### Point defects in crystals that contain silver: maximum shift of a host atom and density of states near the Fermi level

For this exercise, 13 point defects in crystals that contain silver were calculated with r2SCAN in VASP, and the table gives their maximum shift of a host atom and density of states near the Fermi level.

```
crystal     crystal structure                                                                   defect  max. shift of a host atom (Å)  DOS within 0.4 eV of the Fermi level (states/eV per atom)
SrAg4SbAs                 R3m                                      As-on-Sb antisite, cell of 28 atoms                          0.281                                                        0.1
Al2AgPd               Heusler                                             Al vacancy, cell of 31 atoms                          0.148                                                        0.2
Ag                       R-3m                               Ag vacancy (site 2 of 2), cell of 26 atoms                          0.039                                                        0.2
Al3CuAg                  P3m1                                      Cu-on-Ag antisite, cell of 30 atoms                          0.120                                                        0.3
MgCdAg2               Heusler                                      Cd-on-Mg antisite, cell of 32 atoms                          0.017                                                        0.3
Li2AlAg                 F-43m                     Li vacancy (next to 4 Ag and 4 Li), cell of 31 atoms                          0.228                                                        0.3
Li2InAg                 F-43m              Ag-on-Li antisite (next to 4 Ag and 4 Li), cell of 32 atoms                          0.035                                                        0.3
Ta2Al5Ag               P4/mmm              Ta-on-Al antisite (next to 8 Al and 4 Ta), cell of 32 atoms                          0.075                                                        0.5
AgO                  P4_2/mmc                                         H interstitial, cell of 33 atoms                          0.077                                                        0.5
Ta2Cu3Ag                 P3m1              Ag-on-Ta antisite (next to 6 Cu and 6 Ta), cell of 24 atoms                          0.078                                                        0.5
Ti2Ag2SiGe             Pmn2_1  Ti-on-Ag antisite (next to 2 Ag, 3 Ge, 1 Si and 6 Ti), cell of 24 atoms                          0.091                                                        0.7
YAg                 CsCl type                                       Y-on-Ag antisite, cell of 32 atoms                          0.176                                                        0.8
AlAgRhRu                F-43m                                      Al-on-Ru antisite, cell of 32 atoms                          0.147                                                        0.9
```

In this table, the density of states near the Fermi level and the maximum shift of a host atom show no clear relation. The largest maximum shift of a host atom in the table is that of the As-on-Sb antisite in SrAg4SbAs, at 0.281 Å. At the other end stands the Cd-on-Mg antisite in MgCdAg2, with 0.017 Å.